Calculated formation energy, density of states near the Fermi level, Fermi velocity and density of crystals of space group Cmmm

We calculate the formation energy, density of states near the Fermi level, Fermi velocity and density of 10 crystals of space group Cmmm with PBE, using VASP 6.6.1, and collect the results in the table below.

\begin{tabular}{lrrrr}
\hline
crystal & formation energy (eV/atom) & DOS within 0.2 eV of the Fermi level (states/eV per atom) & mean Fermi velocity (×10⁵ m/s) & density (g/cm³) \\
\hline
TiTa3 & 0.042 & 1.7 & 3.324 & 13.6 \\
ZrTiGe2 & -0.519 & 0.5 & 3.383 & 6.6 \\
TaV & 0.085 & 1.7 & 3.858 & 12.0 \\
ZrHfSi2 & -0.510 & 0.5 & 4.366 & 7.5 \\
AgRe & 0.704 & 0.8 & 5.264 & 15.2 \\
HfMo & 0.082 & 1.1 & 5.298 & 12.4 \\
TaAl & -0.229 & 0.4 & 5.649 & 10.3 \\
AlCu2Pt & -0.327 & 0.4 & 6.575 & 10.6 \\
ReW & 0.125 & 0.9 & 6.753 & 19.7 \\
CuPt & -0.104 & 0.4 & 7.451 & 15.1 \\
\hline
\end{tabular}

At the top of the range for density stands ReW with 19.7 g/cm³. At the bottom stands ZrTiGe2 with 6.6 g/cm³. Crystals with a higher density mostly have a higher formation energy as well. The tendency does not hold for CuPt and TaV. With 15.1 g/cm³ against 12.0 g/cm³, CuPt has the higher density, yet its formation energy (-0.104 eV/atom) is lower than that of TaV (0.085 eV/atom).